Density and volume per atom of crystals that contain oxygen, a worked exercise

The density and volume per atom of 16 crystals that contain oxygen appear in the table that follows. They come from calculations with CHGNet 0.3.0, carried out in the chgnet package. Unlike the other columns, the mean atomic mass needs no calculation beyond the formula itself.

| crystal | structure | mean atomic mass (u) | density (g/cm³) | volume per atom (Å³) |
|---|---|---|---|---|
| MoSO | half-Heusler | 48 | 5.548 | 14.367 |
| MgCdCo4O6 | P3m1 | 39 | 4.990 | 12.992 |
| ScZnGaO4 | R3m | 35 | 4.957 | 11.678 |
| HfSn3O8 | Cmmm | 55 | 8.165 | 11.229 |
| TaVO5 | I4mm | 45 | 4.216 | 17.550 |
| SiO2 | Cc | 20 | 2.087 | 15.936 |
| BaTiO3 | Pm | 47 | 5.701 | 13.585 |
| GeO2 | rutile | 35 | 5.946 | 9.740 |
| BaSrCuO3 | Imm2 | 56 | 5.722 | 16.276 |
| TaAlGe2O6 | P4/mmm | 45 | 6.343 | 11.759 |
| V2CuO6 | C2/m | 29 | 3.800 | 12.695 |
| HfTi2VO8 | Cmmm | 38 | 5.653 | 11.093 |
| Hf2TiMoO8 | Cm | 52 | 6.221 | 13.987 |
| ZnRh2O4 | spinel | 48 | 6.873 | 11.568 |
| GeO2 | P2_13 | 35 | 3.518 | 16.460 |
| CaTiO3 | I4/mcm | 27 | 3.920 | 11.518 |

Of all the crystals listed, HfSn3O8 has the highest density (8.165 g/cm³) and SiO2 the lowest (2.087 g/cm³). The mean atomic mass and the density broadly rise together: the crystals with a higher mean atomic mass are, for the most part, those with a higher density. Compare TaVO5 with GeO2 (rutile). The mean atomic mass of TaVO5 is higher (45 u against 35 u), while its density is lower (4.216 g/cm³ against 5.946 g/cm³). Although the atoms of TaVO5 are heavier, it is the less dense of the two because they take up more room: 17.550 Å³ per atom against 9.740 Å³ for GeO2 (rutile). Since density is the mean atomic mass divided by the volume per atom, this accounts for the difference entirely. Compare HfSn3O8 and BaSrCuO3. Their mean atomic masses are nearly equal (55 u and 56 u), whereas the density is 8.165 g/cm³ for the one and 5.722 g/cm³ for the other. If we group together the 3 crystals that contain hafnium, their densities average 6.680 g/cm³. The other crystals average 4.894 g/cm³.

These calculations say nothing about whether each crystal can be made, and a number of them exist only on paper.